## Values of Fermi velocities obtained for crystals of the CsCl type

The table below lists the Fermi velocities of 7 crystals of the CsCl type, as calculated with LDA in FLEUR MaX-R8.1. Relaxation of the crystal structures had been carried out beforehand with PBE. The mean atomic mass did not come from the calculations. It was obtained directly from the formula of each crystal.

```
crystal  mean atomic mass (u)  mean Fermi velocity (×10⁵ m/s)
FeSi                     42.0                            2.50
CoAg                     83.4                            2.71
LuAu                    186.0                            7.04
ZrRu                     96.1                            5.88
TiRu                     74.5                            6.36
HfRu                    139.8                            6.13
TiCo                     53.4                            3.14
```

- Of the crystals in the table, LuAu had the highest Fermi velocity, at 7.04 ×10⁵ m/s, and FeSi the lowest, at 2.50 ×10⁵ m/s.
- Crystals with a higher mean atomic mass tended to have a higher Fermi velocity as well.
- One exception was ZrRu, whose mean atomic mass of 96.1 u was higher than the 74.5 u of TiRu, while its Fermi velocity, 5.88 ×10⁵ m/s, was lower than that of TiRu, 6.36 ×10⁵ m/s.
- Splitting the table gave a mean Fermi velocity of 6.12 ×10⁵ m/s for the 3 crystals that contain ruthenium and of 3.85 ×10⁵ m/s for the others.